Using VASP and r2SCAN, I worked out the minimum direct gaps of 10 crystals of space group P4/mmm. The results are gathered in the table. The structures themselves come from an earlier relaxation with PBEsol. The mean atomic mass is not a result of the calculations. I read it off the formula.

| crystal | mean atomic mass (u) | minimum direct gap (eV) |
|---|---|---|
| BaZrAl2O6 | 38 | 2.5 |
| KLaZr2O6 | 46 | 3.8 |
| Sr2ScTaO6 | 50 | 1.8 |
| W3MoO12 | 52 | 0.6 |
| ScPb2AsO6 | 63 | 0.2 |
| Ba2ZrHfO6 | 64 | 4.1 |
| CsNaICl | 80 | 4.0 |
| Cs3KIBrCl2 | 89 | 4.7 |
| Rb2CdPbI6 | 125 | 1.9 |
| RbPbI2Br | 125 | 1.6 |

Cs3KIBrCl2 has the largest minimum direct gap here (4.7 eV), while ScPb2AsO6 sits at the other end with 0.2 eV. The minimum direct gap tells me little about the mean atomic mass here. The two do not seem to be related in any clear way. If I separate the 3 crystals that contain lead from the others, their mean minimum direct gap comes to 1.2 eV, compared with 3.1 eV.